All the values in the table below come from calculations, not measurements: PET-OMAD-S in UPET 0.3.1 was used to work out the estimated Vickers hardness, Poisson's ratio and mean nearest-neighbour distance of 15 crystals of space group Imm2.

```
crystal       estimated Vickers hardness (GPa)  Poisson's ratio  mean nearest-neighbour distance (Å)
GaIn4Sb5                                  3.09             0.29                                2.752
SiSn8C                                    2.51             0.36                                2.600
Al2In3Sb3P2                               3.44             0.32                                2.597
SiGe2Sn3                                  3.25             0.32                                2.580
Ga3In2Sb2As3                              3.79             0.29                                2.567
GaIn4As5                                  3.96             0.29                                2.565
Ga2In3As4P                                4.38             0.29                                2.527
Ga3AsPN                                   7.22             0.28                                2.206
In2BAsP2                                  6.32             0.27                                2.188
AlB4Sb3As2                                9.21             0.24                                2.180
AlB4As5                                  12.33             0.21                                2.112
Al2BP3                                    8.58             0.26                                2.112
Al3PN2                                   12.57             0.26                                1.977
Si7C3                                    12.88             0.24                                1.901
B3PN2                                    32.33             0.18                                1.644
```

Broadly speaking, where the mean nearest-neighbour distance is larger, the estimated Vickers hardness is lower. Compare GaIn4Sb5 with SiSn8C. Although GaIn4Sb5 has the larger mean nearest-neighbour distance of the two (2.752 Å and 2.600 Å), its estimated Vickers hardness of 3.09 GPa is higher than the 2.51 GPa of SiSn8C.

The highest estimated Vickers hardness in this table is that of B3PN2, 32.33 GPa, while the lowest is that of SiSn8C, 2.51 GPa. Splitting the table in two is useful here: the 3 crystals that contain nitrogen average 17.37 GPa in estimated Vickers hardness, and the others average 6.15 GPa.